**Crystals of space group P3m1 that contain tellurium: calculated lattice parameter a and band gap**

Calculations with vdW-DF-cx in VASP supplied the lattice parameter a and band gap shown here for 7 crystals of space group P3m1 that contain tellurium. Unlike the other columns, the mean atomic mass comes directly from the formula, not from calculation.

\begin{tabular}{lrrr}
\hline
crystal & a (Å) & mean atomic mass (u) & band gap (eV) \\
\hline
BiSbTe2 & 4.37 & 146.48 & 0.000 \\
ZnPbTe2 & 4.34 & 131.94 & 0.390 \\
AlGa2InTe4 & 4.12 & 98.96 & 0.266 \\
In4TeSe2S & 4.05 & 97.11 & 0.281 \\
SnTeS & 3.87 & 92.79 & 0.000 \\
Ga4TeSe2S & 3.80 & 74.56 & 0.541 \\
Al4TeSe2S & 3.78 & 53.19 & 0.588 \\
\hline
\end{tabular}

BiSbTe2 has the largest lattice parameter a in the table, at 4.37 Å, and Al4TeSe2S the smallest, at 3.78 Å. Every crystal holds the same rank in lattice parameter a as in mean atomic mass. The 4 crystals that contain sulfur have a mean lattice parameter a of 3.88 Å, the others one of 4.28 Å. Whether every one of these crystals can be made is not shown by calculations like these, and some exist only on paper.